A table of surface energy and mean nearest-neighbour distance for films that contain indium

For 8 films that contain indium, we calculated the surface energy and mean nearest-neighbour distance using SevenNet-l3i5+D3(BJ) as implemented in SevenNet, and the results are collected here.

```
crystal,crystal structure,film,surface energy (J/m²),mean nearest-neighbour distance (Å)
YSc2In2N5(100),C2/m,4.7 Å,2.245,2.102
InAs(110),zinc blende,12.9 Å,0.623,2.646
InN(10-10),wurtzite,12.3 Å,1.454,2.127
ScGaIn2N4(11-20),R-3m,8.0 Å,1.850,2.124
AlIn2AsP2(010),Cm,8.2 Å,0.841,2.435
Al2In3As3P2(11-20),R3m,8.3 Å,0.792,2.469
In2AsP(11-20),R3m,8.6 Å,0.705,2.573
AlInAsP(010),Cc,8.2 Å,0.873,2.425
```

In this set, the mean nearest-neighbour distance spans 2.102 Å (YSc2In2N5(100)) to 2.646 Å (InAs(110)). Sorting the crystals by the surface energy gives exactly the reverse of their order by the mean nearest-neighbour distance.